This table collects maximum zone-centre phonon frequency without LO shift, basal-plane thermal expansion coefficient at 300 K, density and volume per atom for 7 crystals of two elements, all obtained from PBE calculations in VASP.

```
crystal,structure,"max. phonon at Γ, no LO shift (cm⁻¹)",basal-plane thermal expansion coefficient at 300 K (×10⁻⁶/K),density (g/cm³),volume per atom (Å³)
BN,wurtzite,1110,1.8,3.45,5.97
BAs,wurtzite,685,4.2,5.10,13.95
VB2,P6/mmm,922,3.5,5.12,7.85
PdS,P4_2/mmc,388,4.5,5.97,19.26
ZrB2,P6/mmm,763,4.4,6.07,10.29
PdO,P4_2/mmc,567,6.1,7.88,12.90
HfB2,P6/mmm,804,4.3,11.14,9.94
```

- PdO has the largest basal-plane thermal expansion coefficient at 300 K in the table, 6.1 ×10⁻⁶/K, and BN the smallest, 1.8 ×10⁻⁶/K.
- Crystals with a larger basal-plane thermal expansion coefficient at 300 K mostly have a lower maximum zone-centre phonon frequency without LO shift.
- One exception is ZrB2 against BAs: ZrB2 has the larger basal-plane thermal expansion coefficient at 300 K (4.4 ×10⁻⁶/K against 4.2 ×10⁻⁶/K), yet its maximum zone-centre phonon frequency without LO shift is higher (763 cm⁻¹ against 685 cm⁻¹).